Volume per atom, elastic constant C44, elastic constant C13 and elastic constant C12 computed for crystals that contain tellurium

The table listed the volume per atom, elastic constant C44, elastic constant C13 and elastic constant C12 of 12 crystals that contain tellurium, calculated with rVV10 in the unnamed code.

```
crystal     structure  volume per atom (Å³)  C44 (GPa)  C13 (GPa)  C12 (GPa)
GeBi3SbTe7       P3m1                  34.3         29         25      18.06
Ga3InTe4         P3m1                  32.9         10         13      18.80
Sb2Te2Se         R-3m                  32.2         21         23      19.94
Hf2TeSe2S        P3m1                  26.3         11         12      21.24
Bi2TeSe2         R-3m                  31.9         27         26      23.67
ScSbTe2Se         R3m                  30.3         19         20      24.80
WTe2         P6_3/mmc                  26.6         17         14      26.26
Ti3WTe8         P-6m2                  28.1          8         15      30.72
Mo4Te7Se         P3m1                  25.9         16         14      31.79
Mo4Te5S3         P3m1                  23.2         16         15      35.16
TaMoTe2S2        P3m1                  23.0         11         13      41.74
PtTeO            P3m1                  17.4          6         70      82.99
```

The volume per atom ranged from 17.4 Å³ for PtTeO to 34.3 Å³ for GeBi3SbTe7. Crystals with a larger volume per atom tended to have a lower elastic constant C12. An exception was ScSbTe2Se: its volume per atom of 30.3 Å³ was larger than the 26.3 Å³ of Hf2TeSe2S, yet its elastic constant C12, 24.80 GPa, was higher than that of Hf2TeSe2S, 21.24 GPa. Taken separately, the 3 crystals that contain antimony averaged 32.3 Å³ in volume per atom, while the others averaged 26.1 Å³.